**Table of minimum direct gaps for crystals of space group P-3m1**

This report covers 7 crystals of space group P-3m1. Their minimum direct gaps were obtained from PBE+U calculations carried out with Quantum ESPRESSO. The crystal structures were relaxed beforehand with PBEsol, a different method from the one used for these values. The mean atomic mass is not a calculated property here. It is taken straight from the composition given by the formula.

```
crystal    mean atomic mass (u)  minimum direct gap (eV)
Mg4CdSnO6                    35                     1.22
Na2AlGaO4                    26                     1.51
GaInCu2O4                    47                     1.77
AlGaAg2O4                    47                     2.36
ScGaCu2O4                    38                     2.39
Mg4ZnCdO6                    31                     2.42
AlGaCu2O4                    36                     3.05
```

In this table the mean atomic mass and the minimum direct gap show no clear relation to each other. Sorted from the largest minimum direct gap to the smallest minimum direct gap, the list starts with AlGaCu2O4 at 3.05 eV and ends with Mg4CdSnO6 at 1.22 eV. Of the crystals in the table, 3 contain copper. Their mean minimum direct gap is 2.40 eV, while the others have a mean of 1.88 eV.